# Selected crystals that contain selenium and their calculated band gaps

The following table presents the band gaps of 10 crystals that contain selenium, as calculated with PBEsol using GPAW. Prior to these calculations, the structures were relaxed with r2SCAN. Unlike the other quantities, the mean atomic mass is determined by the formula alone and was not calculated.

| crystal | structure | mean atomic mass (u) | band gap (eV) |
|---|---|---|---|
| Pb4Se3S | Pmmm | 137.22 | 0.180 |
| Hg2SeS | P3m1 | 128.05 | 0.000 |
| Re2MoSe4 | P1 | 112.04 | 1.072 |
| CuRh2Se4 | spinel | 83.61 | 0.000 |
| MgCd2Se3 | P3m1 | 81.01 | 0.847 |
| Cu2GeSe3 | Imm2 | 72.77 | 0.000 |
| ZnSe | P6_3mc | 72.18 | 1.220 |
| Zn6Se5S | C2/m | 68.27 | 0.000 |
| Ti2SeS | Imm2 | 51.69 | 0.000 |
| Na4Mg2SeS3 | P1 | 31.57 | 2.540 |

Within this table, the mean atomic mass and the band gap show no clear relation to each other. For Cu2GeSe3 the mean atomic mass is 72.77 u and for ZnSe it is 72.18 u, almost the same value, while the band gap amounts to 0.000 eV for the former and 1.220 eV for the latter.